## Crystals of space group I-4m2 compared by band gap, effective hole mass and volume per atom

For 11 crystals of space group I-4m2, the following table gives the band gap, effective hole mass and volume per atom as calculated with r2SCAN in VASP 6.6.1.

```
crystal     band gap (eV)  hole mass (mₑ)  volume per atom (Å³)
Si2C3                 1.5             0.6                 9.416
Al2Ga3As5             1.5             0.2                22.800
ZnCd2Te2Se            1.1             0.2                30.887
Al2CuPSe2             1.3             0.6                21.202
MgCd4Se5              1.4             0.3                28.341
NbAlSi2O8             3.6             1.8                 9.690
ScNbSi2O8             3.3             2.4                10.410
Zr2SiGeO8             5.2             2.7                11.393
Al2InN3               2.2             0.6                11.965
Ga2InAsP2             1.2             0.2                22.826
Lu2ScInN4             1.1             0.4                12.807
```

The 3 crystals that contain oxygen have a mean band gap of 4.0 eV. The others average 1.4 eV. The band gap and the effective hole mass mostly go up together in this table: a larger band gap usually comes with a larger effective hole mass. Al2Ga3As5 goes against this: its band gap is larger than that of Lu2ScInN4 (1.5 eV against 1.1 eV), yet its effective hole mass is smaller (0.2 mₑ against 0.4 mₑ).